This table summarises the gap between filled and empty levels and maximum shift of a host atom of 6 point defects in crystals that contain oxygen. The values are not measured but were calculated with PBEsol in CP2K 2026.2.

| crystal | crystal structure | defect | gap between filled and empty levels (eV) | max. shift of a host atom (Å) |
|---|---|---|---|---|
| ZrHf3O8 | I-42m | Zr-on-Hf antisite (site 1 of 2), cell of 24 atoms | 4.36 | 0.032 |
| SrSiO3 | cubic perovskite | Sr vacancy, cell of 39 atoms | 0.00 | 0.084 |
| ZrTi3O8 | Cm | Li interstitial, cell of 37 atoms | 0.00 | 0.093 |
| AlInO3 | P6_3/mmc | O vacancy (4-fold site), cell of 39 atoms | 0.79 | 0.182 |
| GeO2 | P4_12_12 | F interstitial, cell of 25 atoms | 0.83 | 0.651 |
| CaH2CClO3 | C2/m | Ca vacancy, cell of 31 atoms | 3.53 | 0.915 |

Within this set of crystals, the gap between filled and empty levels does not appear to depend on the maximum shift of a host atom in any systematic way.